The table below gives the Fermi velocity and density of states near the Fermi level of 15 crystals with the Heusler structure, as calculated with r2SCAN in GPAW. Structural relaxation had been carried out beforehand with PBE. No calculation was needed for the mean atomic mass, since it follows from the formula.

| crystal | mean atomic mass (u) | mean Fermi velocity (×10⁵ m/s) | DOS within 0.2 eV of the Fermi level (states/eV per atom) |
|---|---|---|---|
| Mg2ZnPd | 55 | 11.645 | 0.290 |
| LuInAg2 | 126 | 8.091 | 0.325 |
| Mg2PdPt | 88 | 8.132 | 0.353 |
| LiAl2Ir | 63 | 7.984 | 0.373 |
| ScInAg2 | 94 | 6.435 | 0.377 |
| CuRh2Sn | 97 | 5.346 | 0.384 |
| AgAuPb2 | 180 | 8.743 | 0.400 |
| ScInPd2 | 93 | 6.829 | 0.477 |
| MgNi2Sn | 65 | 6.516 | 0.502 |
| MnNi2Sn | 73 | 5.582 | 0.530 |
| NbMn2Al | 57 | 2.983 | 0.556 |
| Sc2AgAu | 99 | 4.819 | 0.671 |
| MnGaNi2 | 61 | 4.116 | 0.710 |
| MnGaCo2 | 61 | 2.425 | 0.713 |
| MnTlNi2 | 94 | 4.249 | 0.740 |

A tendency can be seen for the density of states near the Fermi level to be lower where the Fermi velocity is higher. This does not hold for AgAuPb2 and LiAl2Ir. The Fermi velocity of AgAuPb2 is higher (8.743 ×10⁵ m/s against 7.984 ×10⁵ m/s), but its density of states near the Fermi level is higher, at 0.400 states/eV per atom against 0.373 states/eV per atom. For the 5 crystals that contain manganese, the mean Fermi velocity is 3.871 ×10⁵ m/s. For the remaining ones, it is 7.454 ×10⁵ m/s.